**Crystals of two elements: density and volume per atom**

For 11 crystals of two elements, the table gives the density and volume per atom as calculated with PBE. The calculations were run in the unnamed plane-wave code. Unlike the other columns, the mean atomic mass was not calculated but taken from the formula.

| crystal | structure | density (g/cm³) | volume per atom (Å³) | mean atomic mass (u) |
|---|---|---|---|---|
| Ta2Br | I4_1/amd | 11.61 | 21.1 | 147.27 |
| Ge2Sn | Fmmm | 6.61 | 22.1 | 87.99 |
| Mo2Se5 | P6/mmm | 3.70 | 37.6 | 83.82 |
| Cd3S2 | Pm-3m | 4.90 | 27.2 | 80.27 |
| Mg2W | I4/mmm | 6.93 | 18.6 | 77.48 |
| BaMn3 | Cu3Au type | 6.19 | 20.3 | 75.54 |
| Mo2Si5 | R-3m | 3.37 | 23.4 | 47.48 |
| Zn2S3 | R-3m | 4.36 | 17.3 | 45.39 |
| Ni8Si7 | P1 | 6.16 | 12.0 | 44.41 |
| AlCo | P6/mmm | 4.93 | 14.5 | 42.96 |
| SnO3 | Cu3Au type | 6.92 | 10.0 | 41.68 |

Looking down the columns, the crystals with the higher mean atomic mass usually also have the larger volume per atom. Ta2Br and Cd3S2 go against this. The mean atomic mass of Ta2Br is higher (147.27 u against 80.27 u), but its volume per atom is smaller than that of Cd3S2 (21.1 Å³ against 27.2 Å³). Mo2Se5 has the largest volume per atom in the table, 37.6 Å³, and SnO3 the smallest, 10.0 Å³.